For 16 crystals of space group R3m, the table reports the density, elastic constant C33 and longitudinal speed of sound as calculated with MACE-MPA-0 in MACE.

```
crystal	density (g/cm³)	C33 (GPa)	longitudinal speed of sound (km/s)
Ca2Zn3O5	4.0	160.8	5.432
AuSbTe2	8.2	25.8	2.204
Hf4TiCN4	12.1	448.8	6.281
Co2PtRu2Si10	6.1	227.0	5.557
MgZnS2	2.9	112.2	5.675
Y2ScAlN4	5.1	374.9	7.958
TaSiC2	7.8	226.6	5.523
Co2NiCu	8.9	330.3	5.763
Li4ZnGaAg2	5.0	94.5	3.768
Sb7As	6.2	39.5	2.983
Al2In3P5	3.8	147.3	5.760
Li2Ta3MnO8	7.3	106.8	4.230
Cu4SiP10	3.9	156.6	5.630
ZnAlAsSe	4.4	136.6	5.080
Mg2Cu3O5	4.4	165.3	5.784
YInS2	4.2	37.6	3.465
```

The table shows a tendency for the elastic constant C33 to be higher when the longitudinal speed of sound is higher. One exception involves MgZnS2 and Ca2Zn3O5. The longitudinal speed of sound of MgZnS2 (5.675 km/s) exceeds that of Ca2Zn3O5 (5.432 km/s), while its elastic constant C33 (112.2 GPa) is lower than that of Ca2Zn3O5 (160.8 GPa).

Al2In3P5 and TaSiC2 also break the tendency. The longitudinal speed of sound of Al2In3P5 is higher (5.760 km/s against 5.523 km/s), but its elastic constant C33 is lower, at 147.3 GPa against 226.6 GPa. MgZnS2 and Co2NiCu have nearly the same longitudinal speed of sound (5.675 km/s and 5.763 km/s) but clearly different elastic constants C33 (112.2 GPa and 330.3 GPa). Such calculations do not reveal whether each of these crystals can be made. A few of them exist only on paper.